The table below lists the maximum gap near the Fermi level and maximum atomic spin moment of 7 point defects in crystals that contain tin, as calculated with HSE06@PBE in GPAW 26.7.0. These calculations start from structures that had already been relaxed with PBEsol.

| crystal | crystal structure | defect | max. gap near the Fermi level (eV) | max. spin moment of an atom (μB) |
|---|---|---|---|---|
| Cs6ZnSnS6 | Cm | Cl-doped, cell of 28 atoms | 1.007 | 0.170 |
| Sr2SnS4 | Ama2 | 6.25% Cl | 1.320 | 0.190 |
| SiGe2SnO8 | C2 | Bi-doped, cell of 24 atoms | 1.699 | 0.179 |
| Zn2Sn3O8 | P6_3mc | Zn vacancy (4-fold site), cell of 25 atoms | 1.950 | 0.260 |
| HfSnO4 | Cm | Sn vacancy (site 2 of 2), cell of 35 atoms | 2.268 | 0.366 |
| ZnSnO3 | C2/m | 8.33% N | 2.287 | 0.284 |
| SnSiO4 | C222_1 | P-doped, cell of 24 atoms | 2.504 | 0.324 |

The maximum atomic spin moment and the maximum gap near the Fermi level rise together in most cases, though not in every pair of crystals. Sr2SnS4 with 6.25% Cl departs from this trend. Its maximum atomic spin moment is larger than that of Bi-doped SiGe2SnO8 (0.190 μB against 0.179 μB), yet its maximum gap near the Fermi level is smaller (1.320 eV against 1.699 eV).